Listed below are 9 crystals that contain oxygen together with their effective electron mass and band gap, as calculated with RPBE in VASP. Before these calculations, all structures were relaxed with PBEsol. The mean atomic mass is not a result of the calculations. It follows directly from the chemical formula.

| crystal | structure | electron mass (mₑ) | mean atomic mass (u) | band gap (eV) |
|---|---|---|---|---|
| BaSrBi4O12 | P2/m | 0.4 | 69.6 | 1.52 |
| ZnCdSn2O6 | R3 | 0.2 | 51.1 | 1.44 |
| BaSrZr2O6 | P4/mmm | 0.5 | 50.3 | 3.36 |
| SnO2 | P6_222 | 0.4 | 50.2 | 2.15 |
| LaYSc2O6 | R3 | 1.6 | 41.4 | 4.23 |
| K2NbSbO6 | Pmm2 | 0.2 | 38.9 | 0.71 |
| TiO2 | P6_222 | 1.2 | 26.6 | 3.45 |
| Li6NbAsO8 | P2 | 1.5 | 21.1 | 3.23 |
| SiO2 | P6_222 | 0.5 | 20.0 | 5.74 |

Of the crystals in the table, SiO2 has the largest band gap, at 5.74 eV, and K2NbSbO6 the smallest, at 0.71 eV. As a rule, crystals with a larger effective electron mass also tend to have a larger band gap, though the tendency is not strict. Compare Li6NbAsO8 with SiO2. Although Li6NbAsO8 has the larger effective electron mass (1.5 mₑ versus 0.5 mₑ), its band gap of 3.23 eV is smaller than that of SiO2, which is 5.74 eV.